The table lists the lattice parameter a and density of 6 crystals of space group P6/mmm that contain copper, calculated with LDA in GPAW 26.7.0.

```
crystal   a (Å)  density (g/cm³)
LiCu2    4.1245            6.311
SrCu5    5.1241            7.574
YCu5     4.9020            8.141
CaCu5    4.9601            7.072
LaCu2    4.2260            7.676
InCu2    4.2137            9.530
```

SrCu5 has the largest lattice parameter a in the table, at 5.1241 Å, and LiCu2 the smallest, at 4.1245 Å. These results do not tie the density to the lattice parameter a in any consistent way. With a lattice parameter a of 4.2260 Å for LaCu2 and 4.2137 Å for InCu2, the two match closely, yet their densities differ clearly: 7.676 g/cm³ against 9.530 g/cm³.